The following entries cover 12 antimony-doped crystals. Their distance to the site's neighbours, density of states near the Fermi level and change in volume per atom are calculated values, obtained with r2SCAN in the unnamed code.

| crystal | crystal structure | defect | mean distance to neighbours (Å) | DOS within 0.4 eV of the Fermi level (states/eV per atom) | change in volume (%) |
|---|---|---|---|---|---|
| PtSe | P4_2/mmc | Sb-doped, cell of 32 atoms | 2.5325 | 0.377 | 1.2 |
| SiSn | Pmma | Sb-doped, cell of 32 atoms | 2.7301 | 0.143 | 0.2 |
| Fe3Ge | Fm-3m | Sb-doped, cell of 32 atoms | 2.5781 | 0.776 | 1.8 |
| ThNi2Ge2 | I4/mmm | Sb-doped, +0.75% biaxial strain in the (001) plane, cell of 25 atoms | 2.6072 | 0.548 | 1.4 |
| Sn4As3 | R-3m | Sb-doped, cell of 28 atoms | 3.0157 | 0.308 | 1.5 |
| BeCu2GeSe4 | I-42m | Sb-doped, cell of 32 atoms | 2.5052 | 0.189 | 1.5 |
| FeTe2 | Pnnm | Sb-doped, cell of 24 atoms | 2.5792 | 0.324 | −0.5 |
| Hf2Ge | I4/mcm | Sb-doped, cell of 24 atoms | 2.8653 | 0.371 | 1.8 |
| Co | fcc | Sb-doped, cell of 27 atoms | 2.5893 | 0.796 | 3.0 |
| PdSe2 | Pa-3 | Sb-doped, cell of 24 atoms | 2.6322 | 0.531 | 1.0 |
| Si3Ge2Sn2C3 | R3m | Sb-doped, cell of 40 atoms | 2.2080 | 0.119 | 0.5 |
| Nb2CN | R-3m | Sb-doped, cell of 28 atoms | 2.2729 | 0.312 | 1.9 |

In this table the largest distance to the site's neighbours belongs to Sb-doped Sn4As3 (3.0157 Å) and the smallest to Sb-doped Si3Ge2Sn2C3 (2.2080 Å). The density of states near the Fermi level and the distance to the site's neighbours show no clear relation in this table. The densities of states near the Fermi level of Sb-doped Sn4As3 and Sb-doped Nb2CN, 0.308 states/eV per atom and 0.312 states/eV per atom, are nearly equal, whereas their distances to the site's neighbours, 3.0157 Å and 2.2729 Å, are distinctly apart.